# On the mean nearest-neighbour distance and density of crystals of space group Pm

The table below lists the mean nearest-neighbour distance and density of 15 crystals of space group Pm, as they were calculated with r2SCAN in VASP.

```
crystal	mean nearest-neighbour distance (Å)	density (g/cm³)
HfTiV2O8	1.818	3.72
Si5Ge2Sn	2.393	3.75
Al3InSbAsP2	2.438	3.86
Sc3GaIn2As2N8	1.996	4.99
Sb2As2Te3Se3	2.678	6.01
AlGaTl4Sb6	2.766	6.61
ZrHfTiNbSi4	2.532	6.73
YIn3O6	2.175	7.00
ZrTi2Pb3O9	2.026	7.84
Mo2SiGe3	2.566	7.92
CoNi2PtSi4	2.291	7.97
TaV3B4	2.039	8.14
Al3Cu4Ru3	2.493	8.25
TiTaNbC3	2.193	9.10
In3Tl5C6	2.279	9.22
```

The values of the mean nearest-neighbour distance were scattered without a clear pattern when set against the density. For ZrTi2Pb3O9 and Mo2SiGe3, the density was almost the same (7.84 g/cm³ and 7.92 g/cm³), while the mean nearest-neighbour distance was not (2.026 Å and 2.566 Å).